## Computed values of surface energy, mean nearest-neighbour distance and minimum direct gap: films with (110) faces

Calculations with r2SCAN in the unnamed plane-wave code gave the surface energy, mean nearest-neighbour distance and minimum direct gap shown here for 8 films with (110) faces.

```json
[
  {"crystal": "ThPdSn(110)", "crystal structure": "half-Heusler", "film": "14.2 Å", "surface energy (J/m²)": 1.43, "mean nearest-neighbour distance (Å)": 2.8488, "minimum direct gap (eV)": 0.194},
  {"crystal": "LaNiBi(110)", "crystal structure": "half-Heusler", "film": "11.7 Å", "surface energy (J/m²)": 0.95, "mean nearest-neighbour distance (Å)": 2.6917, "minimum direct gap (eV)": 0.207},
  {"crystal": "SnSeS(110)", "crystal structure": "Imma", "film": "10.8 Å", "surface energy (J/m²)": 0.33, "mean nearest-neighbour distance (Å)": 2.5710, "minimum direct gap (eV)": 0.853},
  {"crystal": "CuBSe2(110)", "crystal structure": "I-42d", "film": "7.4 Å", "surface energy (J/m²)": 0.29, "mean nearest-neighbour distance (Å)": 2.1047, "minimum direct gap (eV)": 1.356},
  {"crystal": "GeO2(110)", "crystal structure": "rutile", "film": "9.4 Å", "surface energy (J/m²)": 1.27, "mean nearest-neighbour distance (Å)": 1.8412, "minimum direct gap (eV)": 2.074},
  {"crystal": "LiGe2N3(110)", "crystal structure": "Cmc2_1", "film": "4.8 Å", "surface energy (J/m²)": 1.52, "mean nearest-neighbour distance (Å)": 1.8179, "minimum direct gap (eV)": 2.566},
  {"crystal": "SnSiO4(110)", "crystal structure": "C222_1", "film": "15.4 Å", "surface energy (J/m²)": 0.61, "mean nearest-neighbour distance (Å)": 1.6807, "minimum direct gap (eV)": 3.464},
  {"crystal": "AlN(110)", "crystal structure": "zinc blende", "film": "18.6 Å", "surface energy (J/m²)": 2.52, "mean nearest-neighbour distance (Å)": 1.8664, "minimum direct gap (eV)": 3.513}
]
```

The table shows a tendency for the minimum direct gap to be smaller in crystals whose mean nearest-neighbour distance is larger. Against the trend, AlN(110), although its mean nearest-neighbour distance (1.8664 Å) is larger than that of LiGe2N3(110) (1.8179 Å), has a minimum direct gap of 3.513 eV, which is larger than the 2.566 eV of LiGe2N3(110). Of all entries, AlN(110) has the largest minimum direct gap, 3.513 eV, and ThPdSn(110) the smallest minimum direct gap, 0.194 eV.